### Calculated elastic constant C11, shear modulus and elastic constant C33 for crystals that contain yttrium

The table lists the elastic constant C11, shear modulus and elastic constant C33 of 11 crystals that contain yttrium, calculated with PET-MAD-S 1.6 in UPET.

```
crystal	structure	C11 (GPa)	shear modulus (GPa)	C33 (GPa)
Ca2Y2Sb2C	P-6m2	73	24.57	98
Y2ClF	R3m	97	26.28	83
BaYSe2F	P4/mmm	122	32.22	153
YAgS2	P-42_1m	111	33.10	104
Y3AlCdS7	P6_3	98	34.40	106
YAgSi	P-62m	143	52.10	148
Y2CF	R-3m	180	62.73	129
YAl2InN4	I-4	231	63.95	167
YSc2InN4	R3m	353	119.13	367
YSc2InN4	I4/mmm	331	122.44	337
YTaC2	R-3m	359	141.58	376
```

For the elastic constant C11, the extremes are YTaC2 at 359 GPa and Ca2Y2Sb2C at 73 GPa. A higher shear modulus mostly goes with a higher elastic constant C11 in this table. Compare Y3AlCdS7 with BaYSe2F. The shear modulus of Y3AlCdS7 is higher (34.40 GPa against 32.22 GPa), while its elastic constant C11 is lower (98 GPa against 122 GPa). Averaged over the 3 crystals that contain indium, the elastic constant C11 is 305 GPa, compared with 148 GPa for the rest.